Calculations with LDA in GPAW 26.7.0 gave ionisation energy, band gap and electron affinity for 11 films that contain oxygen. The results are listed below. Before these calculations, the structures had been relaxed with PBE.

```
crystal       crystal structure                    film  ionisation energy (eV)  band gap (eV)  electron affinity (eV)
CO2(100)               P4_12_12                   6.1 Å                     9.2           4.79                    4.41
GeSnO4(110)              I4_1md                   9.4 Å                     8.2           1.38                    6.86
TiO2(10-11)              P3_121                   7.8 Å                     8.2           3.18                    5.00
ZrO2(100)              P4_2/mnm                  12.3 Å                     7.8           3.56                    4.29
NbGaO4(100)                Cmmm                  13.1 Å                     7.6           1.10                    6.53
YNbO4(001)                 P2/c                  10.6 Å                     7.5           3.23                    4.27
Si5S8O2(110)                  –  10 Å, O at the surface                     7.4           3.04                    4.35
BeO(100)               P4_2/mnm                   9.3 Å                     7.0           6.55                    0.41
Ga2O3(0001)                R-3c                   4.5 Å                     6.6           2.22                    4.35
Ta2O5(010)                    –  13 Å, O at the surface                     6.0           0.93                    5.03
ZrHfO4(010)              P2_1/m                   5.4 Å                     5.9           2.93                    2.96
```

Where the band gap is larger, the electron affinity is mostly smaller. Compare CO2(100) and ZrHfO4(010). For CO2(100), the band gap is 4.79 eV, for ZrHfO4(010) it is 2.93 eV. So the band gap of CO2(100) is larger. But the electron affinity of CO2(100), 4.41 eV, is larger than that of ZrHfO4(010), 2.96 eV. BeO(100) has the largest band gap in the table, 6.55 eV. The smallest band gap belongs to Ta2O5(010), with 0.93 eV.